### Crystals that contain lead: elastic constant C11, Young's modulus, mean nearest-neighbour distance and Poisson's ratio

For 10 crystals that contain lead, I give the elastic constant C11, Young's modulus, mean nearest-neighbour distance and Poisson's ratio below. These are calculated values, obtained with PBEsol as implemented in GPAW 26.7.0.

\begin{tabular}{lrrrr}
\hline
crystal & C11 (GPa) & Young's modulus (GPa) & mean nearest-neighbour distance (Å) & Poisson's ratio \\
\hline
Y3PbC (Pm-3m) & 186.1 & 154 & 2.6277 & 0.197 \\
SnPbSe2 (R-3m) & 95.1 & 80 & 2.9919 & 0.258 \\
SnPb2S3 (P-3m1) & 101.0 & 84 & 2.9060 & 0.263 \\
MgPbTeSe (R3m) & 84.2 & 68 & 2.9070 & 0.284 \\
Zn3PbTe4 (Pm-3m) & 99.3 & 69 & 2.9420 & 0.297 \\
SrPb2 (CdI2 type) & 64.7 & 38 & 3.1610 & 0.311 \\
GeSnPb2 (P-4m2) & 63.6 & 44 & 2.7906 & 0.312 \\
PbO (rock salt) & 179.2 & 102 & 2.5884 & 0.331 \\
KPbBr3 (cubic perovskite) & 52.8 & 21 & 3.1721 & 0.340 \\
Ag2PbS2 (P-3m1) & 100.1 & 59 & 2.6743 & 0.361 \\
\hline
\end{tabular}

Where the elastic constant C11 is higher, the Young's modulus is usually higher too. Ag2PbS2 and SnPbSe2 do not fit the tendency. With 100.1 GPa against 95.1 GPa, Ag2PbS2 has the higher elastic constant C11, while its Young's modulus of 59 GPa is lower than the 80 GPa of SnPbSe2. The highest elastic constant C11 in the table belongs to Y3PbC, at 186.1 GPa, and the lowest to KPbBr3, at 52.8 GPa.